### Summary of density, volume per atom and formation energy in crystals of space group P-62m

For 6 crystals of space group P-62m, we calculated the density, volume per atom and formation energy with PBE, using the unnamed plane-wave code, and collect the results here. Mean atomic mass is set by the formula alone and is not a calculated quantity.

| crystal | density (g/cm³) | volume per atom (Å³) | formation energy (eV/atom) | mean atomic mass (u) |
|---|---|---|---|---|
| Lu3Sc5S | 5.983 | 24.11 | -0.37 | 87 |
| MnFeAs | 7.903 | 13.01 | -0.20 | 62 |
| Ti6Ga2B | 5.236 | 15.41 | -0.44 | 49 |
| Lu3Sc5Te | 6.237 | 25.95 | -0.27 | 97 |
| Lu3Sc5Se | 6.162 | 24.81 | -0.35 | 92 |
| LaMgTl | 7.019 | 28.99 | -0.38 | 123 |

The highest formation energy in the table belongs to MnFeAs (-0.20 eV/atom), the lowest to Ti6Ga2B (-0.44 eV/atom). Crystals with a higher density tend to have a higher formation energy as well. Compare LaMgTl and Lu3Sc5Se: LaMgTl has the higher density, 7.019 g/cm³ against 6.162 g/cm³, yet its formation energy of -0.38 eV/atom is lower than the -0.35 eV/atom found for Lu3Sc5Se. In the series Lu3Sc5S -0.37 eV/atom, Lu3Sc5Se -0.35 eV/atom, Lu3Sc5Te -0.27 eV/atom, each step down the group brings a rise in formation energy.